# Calculated distance to the site's neighbours, density of states near the Fermi level, substitution energy and change in volume per atom of nickel-doped crystals

For 9 nickel-doped crystals, the table reports the distance to the site's neighbours, density of states near the Fermi level, substitution energy and change in volume per atom. All entries come from PBEsol calculations that we run in the unnamed plane-wave code.

| crystal | crystal structure | defect | mean distance to neighbours (Å) | DOS within 0.4 eV of the Fermi level (states/eV per atom) | substitution energy (eV) | change in volume (%) |
|---|---|---|---|---|---|---|
| CaSi2 | R-3m | Ni-doped, −1.2% biaxial strain in the (0001) plane, cell of 48 atoms | 2.245 | 0.285 | 1.1 | -0.31 |
| CoB | Pnma | Ni-doped, cell of 32 atoms | 2.119 | 0.300 | 0.3 | 0.30 |
| Al5FeCu4 | P4/mmm | Ni-doped, cell of 40 atoms | 2.461 | 0.313 | -0.3 | 0.19 |
| In3Ag | P6_3/mmc | Ni-doped, cell of 24 atoms | 2.776 | 0.432 | 0.2 | -2.19 |
| Ti10Si3Ge3 | P-62m | Ni-doped, cell of 32 atoms | 2.689 | 0.791 | 1.8 | -0.38 |
| Nb3Pt | Pm-3n | Ni-doped, cell of 32 atoms | 2.826 | 1.094 | 1.4 | -0.65 |
| MgCo2 | P6_3/mmc | Ni-doped, cell of 36 atoms | 2.408 | 1.124 | -0.2 | 0.02 |
| Ti | hcp | Ni-doped, cell of 36 atoms | 2.810 | 1.300 | -0.1 | -1.32 |
| TiCo2 | cubic Laves | Ni-doped, cell of 24 atoms | 2.329 | 1.385 | 0.0 | 0.19 |

A larger distance to the site's neighbours mostly goes with a smaller change in volume per atom in this set. The trend does not hold for Ni-doped Al5FeCu4 and Ni-doped CaSi2. Although the distance to the site's neighbours of Ni-doped Al5FeCu4 is larger (2.461 Å against 2.245 Å), its change in volume per atom is larger (0.19 % against -0.31 %). The table spans distance to the site's neighbours values between 2.119 Å, for Ni-doped CoB, and 2.826 Å, for Ni-doped Nb3Pt. Averaged over the 3 crystals that contain cobalt, the distance to the site's neighbours is 2.285 Å. The other crystals give a mean of 2.635 Å.

All defects are neutral, and their energies refer to atoms exchanged with the pure elements.